For 9 crystals of space group P-6m2, we calculated mean nearest-neighbour distance, Poisson's ratio and Young's modulus with PBEsol in the unnamed code. The results are in the table. The mean atomic mass is not a calculated result. It follows from the formula.

| crystal | mean nearest-neighbour distance (Å) | Poisson's ratio | mean atomic mass (u) | Young's modulus (GPa) |
|---|---|---|---|---|
| ScAlBi2O6 | 2.04 | 0.3582 | 58.6 | 132.54 |
| ScCu2N2Cl | 2.08 | 0.3415 | 39.3 | 129.35 |
| TiRuWC | 2.24 | 0.3245 | 86.2 | 292.17 |
| Sc2GaN3 | 2.08 | 0.3165 | 33.6 | 189.23 |
| Sc3AlN4 | 2.09 | 0.3127 | 27.2 | 198.02 |
| In2Ni3Cu | 2.49 | 0.3084 | 78.2 | 146.88 |
| HfAlWC | 2.33 | 0.2350 | 100.3 | 293.58 |
| TaW2Mo2C5 | 2.18 | 0.2329 | 80.1 | 595.64 |
| TaWCN | 2.18 | 0.2266 | 97.7 | 605.64 |

Where the Young's modulus is higher, the Poisson's ratio is usually lower. The trend fails for TiRuWC and In2Ni3Cu. TiRuWC has the higher Young's modulus of the two, 292.17 GPa against 146.88 GPa. Still, its Poisson's ratio is higher, at 0.3245 against 0.3084.

Of the crystals, 4 contain carbon. Their mean Young's modulus is 446.76 GPa, against 159.20 GPa for the others. The Young's modulus of TiRuWC is 292.17 GPa, close to the 293.58 GPa of HfAlWC. Yet the Poisson's ratio is 0.3245 for TiRuWC and 0.2350 for HfAlWC. Across the table, the Young's modulus ranges from 129.35 GPa for ScCu2N2Cl to 605.64 GPa for TaWCN.